Band gap, extinction coefficient at 589 nm and reflectance at 589 nm of crystals of three elements

The rows hold 7 crystals of three elements. Their band gap, extinction coefficient at 589 nm and reflectance at 589 nm are calculated values, obtained with r2SCAN in VASP. All crystal structures had been relaxed with PBEsol before these calculations.

```
crystal         band gap (eV)  extinction coefficient at 589 nm  reflectance at 589 nm (%)
NaHS (Pmc2_1)           3.633                              0.00                          7
KHS (Pmc2_1)            3.467                              0.00                          5
CuInS2 (I-42d)          0.400                              0.72                         29
Ge4Te3Se (Pm)           0.256                              5.02                         68
TiAlNi6 (Pmm2)          0.000                              3.82                         60
TiAlAg6 (Pmm2)          0.000                              4.09                         62
TiAlRu6 (Pmm2)          0.000                              4.81                         66
```

No crystal in the table exceeds Ge4Te3Se in reflectance at 589 nm, at 68 %. None falls below KHS, at 5 %. Crystals with a higher reflectance at 589 nm tend to have a higher extinction coefficient at 589 nm. Averaged over the 3 crystals that contain sulfur, the reflectance at 589 nm is 14 %. Over all other crystals it is 64 %.